Calculated density and density of states near the Fermi level for crystals that contain germanium

The table below lists the density and density of states near the Fermi level of 7 crystals that contain germanium. All values were calculated with WC in SIESTA.

```
crystal    structure  density (g/cm³)  DOS within 0.2 eV of the Fermi level (states/eV per atom)
GeSn            Pmna            5.458                                                       0.10
TiSiGe          C2/c            5.543                                                       0.36
BaGe2      CdI2 type            5.668                                                       0.10
TiVGe2          Pmm2            6.750                                                       0.64
GaGeBiTe4      I-4m2            6.787                                                       0.56
LaCo2Ge2      I4/mmm            8.002                                                       0.93
FeGe           P2_13            8.586                                                       0.84
```

As a rule, crystals with a higher density also have a higher density of states near the Fermi level, though the tendency is not strict. BaGe2 and TiSiGe show an exception. The density is higher for BaGe2 (5.668 g/cm³, against 5.543 g/cm³ for TiSiGe), yet the density of states near the Fermi level of BaGe2 is lower: 0.10 states/eV per atom against 0.36 states/eV per atom.